Calculated formation energy, maximum zone-centre phonon frequency without LO shift and minimum optical phonon frequency of crystals of space group P6/mmm that contain boron

UPET calculations at the PET-MAD-S 1.6 level gave the formation energy, maximum zone-centre phonon frequency without LO shift and minimum optical phonon frequency of 9 crystals of space group P6/mmm that contain boron shown in the table.

```
crystal,formation energy (eV/atom),"max. phonon at Γ, no LO shift (cm⁻¹)",min. optical phonon at Γ (cm⁻¹)
MoB2,-0.283,843.36,312.8
MgB2,-0.196,602.88,325.6
ZrB2,-1.074,676.28,422.1
HfB2,-1.082,753.11,424.9
YB2,-0.655,583.96,323.5
NbB2,-0.778,758.55,404.4
MgTiB4,-0.648,760.06,259.5
ScB2,-0.935,705.48,423.0
LaAg3B2,0.401,444.47,88.3
```

For most crystals in the table, a higher formation energy corresponds to a lower minimum optical phonon frequency. MgB2 has a higher formation energy than MgTiB4 (-0.196 eV/atom against -0.648 eV/atom), but its minimum optical phonon frequency is higher (325.6 cm⁻¹ against 259.5 cm⁻¹).